This table contains calculated volume per atom and density for 19 crystals with the zinc-blende structure. Method: SevenNet-l3i5+D3(BJ). Program: SevenNet 0.13.0.

```
crystal  volume per atom (Å³)  density (g/cm³)
MgO                      12.0             2.79
BP                       11.4             3.05
AlN                      10.4             3.26
MgSe                     25.9             3.31
MgTe                     33.0             3.83
ZnS                      19.5             4.15
AlSb                     29.2             4.23
BeSe                     16.8             4.36
BeTe                     21.7             5.22
BAs                      13.6             5.24
ZnSe                     22.7             5.27
ZnO                      12.1             5.57
ZnTe                     28.3             5.66
PbTe                     47.1             5.90
CdO                      16.8             6.35
SnC                      16.1             6.73
InN                      15.9             6.75
HgSe                     29.7             7.83
HfC                      15.7            10.05
```

No clear relation between density and volume per atom is seen in this table. Dividing the mean atomic mass (u) by the volume per atom (Å³) and multiplying by 1.6605 gives the density in g/cm³. Among the 4 crystals that contain tellurium, the volume per atom averages 32.5 Å³. The other crystals average 17.9 Å³.